Calculations with PBEsol in VASP gave the maximum shift of a host atom, outward shift of the neighbours and defect formation energy shown here. The set covers 11 point defects in crystals that contain iridium.

| crystal | crystal structure | defect | max. shift of a host atom (Å) | mean outward shift of neighbours (Å) | defect formation energy (eV) |
|---|---|---|---|---|---|
| IrMoO5 | Amm2 | O vacancy (next to 1 Ir and 2 Mo), cell of 27 atoms | 0.28 | -0.10 | 3.505 |
| Al5Rh4Ir | P4/m | Rh vacancy, cell of 29 atoms | 0.11 | -0.10 | 2.035 |
| MgIr2Si | Heusler | Si-on-Ir antisite, cell of 32 atoms | 0.05 | 0.02 | 2.364 |
| IrO2 | rutile | Ir vacancy, cell of 23 atoms | 0.13 | 0.10 | 0.450 |
| AlCuIr | Pmmm | Ir vacancy, cell of 23 atoms | 0.06 | -0.05 | 2.290 |
| ZrTaIr2Si2 | Pmn2_1 | Zr-on-Si antisite (next to 4 Ir, 2 Ta and 3 Zr), cell of 24 atoms | 0.21 | 0.11 | 4.034 |
| Nb3Ir | Pm-3n | Ir-on-Nb antisite, cell of 32 atoms | 0.05 | -0.01 | 1.713 |
| NbIr2WO8 | Cmmm | O vacancy (next to 2 Ir and 1 Nb), cell of 23 atoms | 0.15 | -0.12 | 3.738 |
| YIr2Si2 | P4/nmm | Y-on-Ir antisite (5-fold site), cell of 30 atoms | 0.42 | 0.34 | 3.553 |
| Ir | hcp | Ir vacancy, cell of 35 atoms | 0.05 | -0.04 | 1.434 |
| LuIr | CsCl type | Ir vacancy, cell of 31 atoms | 0.03 | -0.03 | 1.415 |

In most cases, where the defect formation energy is higher, the maximum shift of a host atom is larger. The Si-on-Ir antisite in MgIr2Si goes against this. Its defect formation energy is higher than that of the Ir vacancy in IrO2 (2.364 eV against 0.450 eV). Yet its maximum shift of a host atom is smaller (0.05 Å against 0.13 Å). The Zr-on-Si antisite in ZrTaIr2Si2 and the Y-on-Ir antisite in YIr2Si2 are another exception. The Zr-on-Si antisite in ZrTaIr2Si2 has the higher defect formation energy, 4.034 eV against 3.553 eV. Yet its maximum shift of a host atom is smaller, 0.21 Å against 0.42 Å. Top of the range in defect formation energy: the Zr-on-Si antisite in ZrTaIr2Si2, 4.034 eV. Bottom: the Ir vacancy in IrO2, 0.450 eV. All defects are taken as neutral. Defect energies refer to exchange of atoms with the pure elements.